### Table of calculated mean nearest-neighbour distance and minimum direct gap: crystals that contain iodine

The table lists the mean nearest-neighbour distance and minimum direct gap of 10 crystals that contain iodine, calculated with LDA in SIESTA 5.4.2.

| crystal | mean nearest-neighbour distance (Å) | minimum direct gap (eV) |
|---|---|---|
| ZrTiI2N2 (Pmm2) | 2.3125 | 0.24 |
| CsPbI3 (cubic perovskite) | 3.3388 | 1.02 |
| InTlI2 (P4/mmm) | 3.5274 | 1.25 |
| ZnHgPI (Pmm2) | 2.4455 | 1.30 |
| ZnHgI4 (P-4m2) | 2.7156 | 1.61 |
| CuI (P-3m1) | 2.5864 | 1.79 |
| HfIN (R-3m) | 2.4160 | 2.05 |
| Na3LiICl3 (R3m) | 2.7510 | 2.73 |
| Mg2PbI6 (R3m) | 3.0038 | 2.78 |
| MgIBr (P3m1) | 2.7551 | 3.29 |

MgIBr has the largest minimum direct gap in the table, at 3.29 eV, and ZrTiI2N2 the smallest, at 0.24 eV. The minimum direct gap does not follow the mean nearest-neighbour distance in any clear way here. ZnHgI4 and MgIBr have nearly the same mean nearest-neighbour distance (2.7156 Å and 2.7551 Å) but clearly different values of the minimum direct gap (1.61 eV and 3.29 eV).